Density, maximum zone-centre phonon frequency without LO shift and electronic permittivity of crystals of space group Fm-3m

We calculate the density, maximum zone-centre phonon frequency without LO shift and electronic permittivity of 9 crystals of space group Fm-3m with PBEsol, running VASP 6.6.1, and collect the results in this table.

| crystal | density (g/cm³) | max. phonon at Γ, no LO shift (cm⁻¹) | electronic relative permittivity |
|---|---|---|---|
| Ba2OsH6 | 6.109 | 1861 | 4.610 |
| Sr2VGaO6 | 5.740 | 806 | 6.343 |
| Sr2VAlO6 | 5.330 | 802 | 6.312 |
| Sr2ZrTiO6 | 5.276 | 844 | 5.350 |
| Ca2OsH6 | 5.011 | 1940 | 4.748 |
| Ca2AlSbO6 | 4.805 | 877 | 3.884 |
| Sr6TiO8 | 4.691 | 537 | 3.920 |
| Cs2SnF6 | 4.376 | 538 | 2.140 |
| Cs2NaLaCl6 | 3.280 | 278 | 2.798 |

As a rule, though not without exceptions, the electronic permittivity is higher where the density is higher. Ba2OsH6 and Sr2VAlO6 run against this tendency: Ba2OsH6 has the higher density (6.109 g/cm³ against 5.330 g/cm³), yet its electronic permittivity is lower (4.610 against 6.312). The table's highest density belongs to Ba2OsH6 (6.109 g/cm³), its lowest to Cs2NaLaCl6 (3.280 g/cm³).